# Poisson's ratio, elastic constant C33 and Young's modulus of crystals of space group I4/mmm

We calculate the Poisson's ratio, elastic constant C33 and Young's modulus of 14 crystals of space group I4/mmm. We use MACE-MPA-0 and run the calculations in MACE 0.3.16. The table below shows the results.

| crystal | Poisson's ratio | C33 (GPa) | Young's modulus (GPa) |
|---|---|---|---|
| Ti3Nb2N5 | 0.2997 | 540.3 | 328.9 |
| HfW2N3 | 0.3732 | 515.1 | 253.6 |
| Zr3HfN4 | 0.2893 | 496.7 | 326.0 |
| V7Fe | 0.3642 | 328.9 | 178.4 |
| VAl3 | 0.2293 | 267.7 | 197.4 |
| HfCo2Pt2 | 0.4170 | 266.1 | 99.1 |
| FeCo4 | 0.3075 | 236.6 | 185.4 |
| NbAl5Ir2 | 0.2476 | 230.9 | 228.9 |
| V7Cu | 0.3668 | 210.1 | 126.0 |
| La2P | 0.2683 | 119.3 | 88.4 |
| La2As | 0.2622 | 92.2 | 81.1 |
| Pb3Te2S | 0.2807 | 90.5 | 50.5 |
| In3Te2S | 0.3248 | 58.5 | 38.2 |
| Ca2ZnCl2O2 | 0.3031 | 58.1 | 75.6 |

Crystals with a higher elastic constant C33 mostly have a higher Young's modulus as well. An exception is V7Fe against NbAl5Ir2: V7Fe has the higher elastic constant C33 of the two (328.9 GPa against 230.9 GPa), yet its Young's modulus of 178.4 GPa is lower than that of NbAl5Ir2 (228.9 GPa).